Table of density and mean nearest-neighbour distance for crystals that contain molybdenum

Below are density and mean nearest-neighbour distance for 7 crystals that contain molybdenum. Every value comes from PET-OMAD-S+D3(BJ) calculations done in UPET.

| crystal | structure | density (g/cm³) | mean nearest-neighbour distance (Å) |
|---|---|---|---|
| WMoTe3S | Pmn2_1 | 8.94 | 2.60 |
| Mo2TeSe2S | R3m | 7.44 | 2.50 |
| MoSe2 | R3m | 7.56 | 2.50 |
| BaSrZnMoO6 | R-3m | 6.41 | 2.10 |
| MoO3 | Ama2 | 3.91 | 1.75 |
| Mo4Te5S3 | Pm | 7.47 | 2.51 |
| Mo2SeS3 | C2/m | 6.02 | 2.40 |

Crystals with a higher density tend to have a larger mean nearest-neighbour distance as well, though not in every case. Compared with Mo4Te5S3, MoSe2 has a higher density, 7.56 g/cm³ against 7.47 g/cm³, and nevertheless a smaller mean nearest-neighbour distance, 2.50 Å against 2.51 Å.